This brief collects calculated values of ionisation energy, band gap and electron affinity for 7 films with (001) faces. All calculations were done with PBE in PySCF. Before these calculations, all structures were relaxed with r2SCAN.

| crystal | crystal structure | film | ionisation energy (eV) | band gap (eV) | electron affinity (eV) |
|---|---|---|---|---|---|
| LiBr(001) | rock salt | 16.5 Å | 6.87 | 5.01 | 1.86 |
| CsI3(001) | Pnma | 5.0 Å | 5.99 | 2.03 | 3.97 |
| SnS2(001) | Fd-3m | 5.3 Å | 5.77 | 1.11 | 4.66 |
| InAs(001) | Pa-3 | 11.3 Å | 4.65 | 0.39 | 4.26 |
| BaO2(001) | I4/mmm | 6.9 Å | 4.38 | 2.39 | 1.99 |
| BaSe(001) | rock salt | 10.0 Å | 4.23 | 2.07 | 2.16 |
| SrTe(001) | rock salt | 13.4 Å | 4.12 | 2.07 | 2.05 |

Of all entries, InAs(001) shows the smallest band gap, 0.39 eV, while LiBr(001) shows the largest, 5.01 eV. In most cases, a crystal whose electron affinity is larger has a smaller band gap. One exception is SnS2(001). Its electron affinity of 4.66 eV is larger than the 4.26 eV of InAs(001), but its band gap, 1.11 eV, is larger than that of InAs(001), 0.39 eV.